# Table of elastic constant C44, heat capacity at 300 K and entropy at 298 K for crystals that contain magnesium

The elastic constant C44, heat capacity at 300 K and entropy at 298 K of 10 crystals that contain magnesium were calculated with PBEsol in VASP and are tabulated below.

| crystal | C44 (GPa) | isobaric heat capacity at 300 K (J/(K·mol of atoms)) | entropy at 298 K (J/(K·mol of atoms)) |
|---|---|---|---|
| MgCuPdSn (F-43m) | 64.2 | 25.36 | 41 |
| MgPb2S3 (P-3m1) | 45.9 | 24.55 | 39 |
| MgPt (WC type) | 57.5 | 24.09 | 35 |
| Li2MgTl (Heusler) | 39.5 | 23.86 | 33 |
| LiMg (WC type) | 9.7 | 23.78 | 29 |
| MgCd2TeS2 (P3m1) | 12.3 | 23.39 | 37 |
| MgSe (zinc blende) | 22.4 | 23.03 | 33 |
| MgGeS3 (R-3) | 29.2 | 22.68 | 26 |
| Mg3ZnO4 (Pm-3m) | 128.3 | 19.73 | 16 |
| MgGeN2 (R-3m) | 131.4 | 18.50 | 15 |

The highest elastic constant C44, 131.4 GPa, belongs to MgGeN2, the lowest, 9.7 GPa, to LiMg. No consistent connection between entropy at 298 K and elastic constant C44 appears in the table.